## Calculated minimum direct gap, ionisation energy and electron affinity for sheets that contain tin

Calculations with SCAN in VASP supplied the minimum direct gap, ionisation energy and electron affinity shown for the 7 sheets that contain tin in this table. Before these calculations, each structure was relaxed with rev-vdW-DF2.

```
crystal	form	minimum direct gap (eV)	ionisation energy (eV)	electron affinity (eV)
Sn2AsBr	single layer	1.06	5.29	4.63
SnBiSbTe4	2 layers	0.47	4.85	4.38
SnSb2Te4	2 layers	0.37	4.74	4.37
SnPS3	2 layers	2.04	5.94	4.10
SnSe	3 layers	1.12	4.51	3.62
SnO	2 layers	2.73	5.47	3.08
SnPbO2	2 layers	1.63	4.45	2.83
```

At 4.63 eV, the electron affinity of Sn2AsBr is the largest listed, whereas that of SnPbO2, at 2.83 eV, is the smallest. The minimum direct gap and the electron affinity largely move against each other, and a smaller electron affinity is found mostly among the crystals whose minimum direct gap is larger. Not every pair follows it, however. For Sn2AsBr the minimum direct gap is 1.06 eV and for SnSb2Te4 it is 0.37 eV, so Sn2AsBr has the larger minimum direct gap, but its electron affinity of 4.63 eV is larger than the 4.37 eV found for SnSb2Te4.